In this example, SIESTA 5.4.2 and PBE+SOC were used to calculate the lattice parameter a, density and minimum direct gap for 6 crystals with the zinc-blende structure, and the results are collected in the table below. Strictly speaking, the mean atomic mass is not a result of these calculations but a value that follows from the formula.

<table>
<tr><th>crystal</th><th>mean atomic mass (u)</th><th>a (Å)</th><th>density (g/cm³)</th><th>minimum direct gap (eV)</th></tr>
<tr><td>CsF</td><td>75.95</td><td>6.59</td><td>3.524</td><td>5.0</td></tr>
<tr><td>MgS</td><td>28.18</td><td>5.74</td><td>1.981</td><td>3.3</td></tr>
<tr><td>MgTe</td><td>75.95</td><td>6.54</td><td>3.599</td><td>2.1</td></tr>
<tr><td>AlAs</td><td>50.95</td><td>5.75</td><td>3.557</td><td>1.8</td></tr>
<tr><td>GaP</td><td>50.35</td><td>5.54</td><td>3.936</td><td>1.6</td></tr>
<tr><td>ZnO</td><td>40.69</td><td>4.63</td><td>5.432</td><td>0.8</td></tr>
</table>

Looking down the column, CsF has the largest lattice parameter a in the table (6.59 Å), while ZnO has the smallest (4.63 Å). As a general pattern, the minimum direct gap tends to be larger where the lattice parameter a is larger. Some crystals may not follow it. Looking closely, MgTe and MgS do not fit the pattern. The lattice parameter a is 6.54 Å for MgTe and 5.74 Å for MgS, while the minimum direct gap is 2.1 eV for MgTe and 3.3 eV for MgS, so the minimum direct gap of MgTe is smaller. Look at CsF next to MgTe. Both have about the same lattice parameter a (6.59 Å against 6.54 Å), but the minimum direct gap is 5.0 eV for CsF and 2.1 eV for MgTe.